**Calculated band gap, surface energy, ionisation energy and electron affinity for films that contain zinc**

This brief collects calculated values of band gap, surface energy, ionisation energy and electron affinity for 18 films that contain zinc. All calculations were done with LDA in GPAW.

```
crystal           crystal structure    film  band gap (eV)  surface energy (J/m²)  ionisation energy (eV)  electron affinity (eV)
ZnSnO3(001)                    C2/m   5.8 Å          2.014                    0.9                   7.930                     5.9
ZnCdO2(11-20)                   R3m   5.0 Å          1.016                    1.0                   5.941                     4.9
ZnO(100)                   P4_2/mnm  11.1 Å          1.010                    0.8                   5.929                     4.9
MgZn2CdO4(11-20)               P3m1   8.2 Å          1.300                    1.1                   6.098                     4.8
MgZnF4(100)                    Cmmm   9.7 Å          4.247                    0.7                   8.966                     4.7
ZnGeN2(100)                  Pna2_1  10.8 Å          1.105                    2.0                   5.747                     4.6
ZnCdSb3I(010)                    Cc  10.0 Å          0.315                    0.7                   4.904                     4.6
MgZn2O3(100)                   C2/m  13.4 Å          0.532                    2.1                   4.908                     4.4
ZnHgTeSe(11-20)                 R3m   8.5 Å          1.099                    0.2                   5.423                     4.3
MgZnO2(11-20)                  R-3m   4.5 Å          0.298                    2.2                   4.554                     4.3
ZnCdPF(11-20)                 P-6m2   4.0 Å          1.586                    0.4                   5.834                     4.2
ZnSe(110)               zinc blende  11.8 Å          1.708                    0.5                   5.793                     4.1
ZnCd2Te2Se(010)                Imm2   4.3 Å          1.438                    0.4                   5.351                     3.9
Zn2TeSe(11-20)                 P3m1   6.1 Å          2.056                    0.4                   5.820                     3.8
Zn2CdTe3(11-20)                P3m1   8.7 Å          1.625                    0.4                   5.388                     3.8
Zn2AsBr(11-20)                  R3m   4.1 Å          2.318                    0.3                   5.939                     3.6
MgZn2S3(010)                     Cc   5.7 Å          2.532                    0.7                   6.011                     3.5
Zn3SeS2(100)                   Imm2   3.8 Å          2.635                    0.5                   6.098                     3.5
```

On the whole, the band gap and the ionisation energy rise together: a larger band gap mostly goes with a higher ionisation energy. The trend does not hold for Zn2TeSe(11-20) and MgZn2CdO4(11-20). Although Zn2TeSe(11-20) has a larger band gap (2.056 eV versus 1.300 eV), its ionisation energy is lower, at 5.820 eV compared with 6.098 eV. Of the crystals listed, 6 contain oxygen. Their mean band gap is 1.028 eV, compared with 1.889 eV for the others.